Computed minimum direct gap and effective electron mass for crystals that contain tin

For 6 crystals that contain tin, we calculated the minimum direct gap and effective electron mass. The calculations used PBEsol and were carried out in FLEUR. The crystal structures were relaxed beforehand with rev-vdW-DF2. Unlike the other columns, the mean atomic mass is not a calculated value. It is read off the formula.

```
crystal   structure  minimum direct gap (eV)  electron mass (mₑ)  mean atomic mass (u)
Sn2PF        Pmn2_1                     0.89               0.208                  71.8
SrSnO2         P4mm                     1.28               0.380                  59.6
BaSnO2         P4mm                     1.18               0.413                  72.0
HfSnSeS3       P3m1                     1.36               0.419                  78.7
BaSnCl4        R-3m                     3.76               0.761                  66.3
SnPbCl4        C2/m                     2.65               0.775                  78.0
```

Crystals with a larger minimum direct gap tend to have a larger effective electron mass as well. SrSnO2 and BaSnO2 go against this tendency. SrSnO2 has the larger minimum direct gap, 1.28 eV against 1.18 eV. Yet its effective electron mass is smaller, 0.380 mₑ against 0.413 mₑ. At the top of the effective electron mass scale sits SnPbCl4, with 0.775 mₑ. At the bottom sits Sn2PF, with 0.208 mₑ.